# Computed values of change in volume per atom and distance to the site's neighbours for point defects in crystals that contain nickel

The following table contains the change in volume per atom and distance to the site's neighbours of 20 point defects in crystals that contain nickel. All values are calculated, using PET-OMat-S in UPET 0.3.1.

| crystal | crystal structure | defect | change in volume (%) | mean distance to neighbours (Å) |
|---|---|---|---|---|
| NiPt | R-3m | Fe-doped, cell of 32 atoms | -1.2 | 2.61 |
| Rb2ZnNiCl6 | P-3m1 | K-doped, cell of 30 atoms | -0.7 | 3.63 |
| Ni3Cu3Sn2 | Pm | 25% Cd | -0.3 | 2.71 |
| InNi | CsCl type | 6.25% Co | -0.1 | 2.72 |
| Ta2Ni | I4/mcm | 12.5% Co | -0.1 | 2.58 |
| NiS | NiAs type | 5.56% P, −1.5% biaxial strain in the (0001) plane | 0.0 | 2.24 |
| MnAlNi2 | Heusler | 25% Cr | 0.1 | 2.50 |
| Zr2Ni | I4/mcm | Fe-doped, cell of 24 atoms | 0.1 | 2.71 |
| Sr2NiMoO6 | I4/m | 16.7% N | 0.1 | 1.92 |
| MnFeNi6 | P4/mmm | 8.33% Li, −2% biaxial strain in the (001) plane | 0.1 | 2.50 |
| FeCo2Ni | P4/mmm | 25% Cu | 0.2 | 2.51 |
| Ni | hcp | 6.25% Cu | 0.5 | 2.50 |
| Fe2Co3Ni3 | P-4m2 | 8.33% Pd | 1.6 | 2.56 |
| CoNi2Si6 | Immm | 8.33% Ge | 1.6 | 2.38 |
| Al4CoNi3 | Fmmm | 6.25% Cd | 1.8 | 2.62 |
| CoNiPd | P3m1 | 11.1% Ag | 2.0 | 2.68 |
| Ti4Ni4Si3Ge | Pm | 12.5% Ag | 2.5 | 2.73 |
| Ni3S4 | Fd-3m | Mg-doped, cell of 28 atoms | 2.7 | 2.46 |
| NiSi2 | fluorite | Pt-doped, cell of 24 atoms | 2.9 | 2.47 |
| NiPd | R-3m | 25% In | 3.9 | 2.69 |

No clear relation between the distance to the site's neighbours and the change in volume per atom is apparent in this table. K-doped Rb2ZnNiCl6 shows the largest distance to the site's neighbours, 3.63 Å, whereas Sr2NiMoO6 with 16.7% N shows the smallest, 1.92 Å. For InNi with 6.25% Co and NiPd with 25% In the distance to the site's neighbours is 2.72 Å and 2.69 Å, nearly equal, whereas the change in volume per atom is clearly different, -0.1 % and 3.9 %.